Using VASP with PBEsol, the band gap, mean nearest-neighbour distance and formation energy were calculated for 12 crystals that contain magnesium. The table below shows what came out. The column with the mean atomic mass is different from the others, because it depends only on the formula and not on any calculation.

| crystal | structure | band gap (eV) | mean nearest-neighbour distance (Å) | formation energy (eV/atom) | mean atomic mass (u) |
|---|---|---|---|---|---|
| MgHfO3 | Cmce | 3.258 | 2.05 | −3.241 | 50.2 |
| MgHfTiO5 | Amm2 | 3.072 | 1.95 | −3.255 | 41.3 |
| Mg5CdTe5Se | Cm | 1.876 | 2.72 | −0.796 | 79.2 |
| Mg2CdGe3O6 | Cm | 1.321 | 1.95 | −1.627 | 39.6 |
| Mg3Cd4HgSe4S4 | P3m1 | 1.161 | 2.51 | −0.795 | 73.0 |
| LaLuMgSe4 | I4mm | 1.014 | 2.60 | −1.398 | 93.4 |
| MgHgS2 | P6_3mc | 0.709 | 2.48 | −0.785 | 72.3 |
| Mg2Cu2CO | R3m | 0.000 | 2.15 | −0.200 | 34.0 |
| Mg4In8Sb3As | Cm | 0.000 | 2.89 | −0.079 | 91.0 |
| MgAg2 | Cmcm | 0.000 | 2.81 | −0.188 | 80.0 |
| MgCd3Cu2O6 | P3m1 | 0.000 | 2.05 | −1.097 | 48.7 |
| MgAl2Si2 | P-3m1 | 0.000 | 2.56 | −0.014 | 26.9 |

There is a tendency in the table: where the band gap is larger, the formation energy is usually lower. It is a tendency, not a strict law, so some crystals may not follow it. We can see an exception when we compare MgHgS2 with MgCd3Cu2O6. MgHgS2 has the larger band gap (0.709 eV against 0.000 eV), and yet its formation energy of −0.785 eV/atom is higher than the −1.097 eV/atom of MgCd3Cu2O6. The formation energy spans a range from −3.255 eV/atom for MgHfTiO5 up to −0.014 eV/atom for MgAl2Si2. These are the lowest and highest values in the table.